Electron affinity and band gap: films that contain aluminium

Below are 12 films that contain aluminium, each with its electron affinity and band gap as calculated with LDA in CP2K. The crystal structures were relaxed beforehand with PBEsol, a different method from the one used here.

\begin{tabular}{lrrrr}
\hline
crystal & crystal structure & film & electron affinity (eV) & band gap (eV) \\
\hline
AlAs(10-10) & wurtzite & 6.9 Å & 3.91 & 1.58 \\
Al4Sb3As(010) & Cm & 8.6 Å & 4.34 & 0.79 \\
AlGaInSb2P(110) & C222\_1 & 17.2 Å & 3.90 & 0.75 \\
Al4InAs2P3(100) & Imm2 & 6.0 Å & 5.19 & 0.23 \\
AlN(11-20) & wurtzite & 6.2 Å & 3.19 & 2.89 \\
Sc2AlN3(001) & Immm & 18.3 Å & 3.13 & 0.54 \\
ScAlN2(11-20) & R-3m & 4.5 Å & 3.74 & 0.00 \\
AlGa3O6(100) & – & 12 Å, Al at the surface & 4.66 & 2.43 \\
Al4AsP3(11-20) & R3m & 3.9 Å & 3.95 & 2.14 \\
AlGa3As2P2(11-20) & R3m & 3.9 Å & 3.90 & 1.71 \\
Al2Ga2InSb5(11-20) & R3m & 8.8 Å & 4.17 & 0.66 \\
AlInSbAs(11-20) & P3m1 & 4.3 Å & 3.83 & 1.66 \\
\hline
\end{tabular}

In this table the band gap and the electron affinity show no clear relation. Averaged over the 3 crystals that contain nitrogen, the electron affinity is 3.35 eV. Over the remaining ones it is 4.21 eV. The electron affinity ranges from 3.13 eV for Sc2AlN3(001) up to 5.19 eV for Al4InAs2P3(100).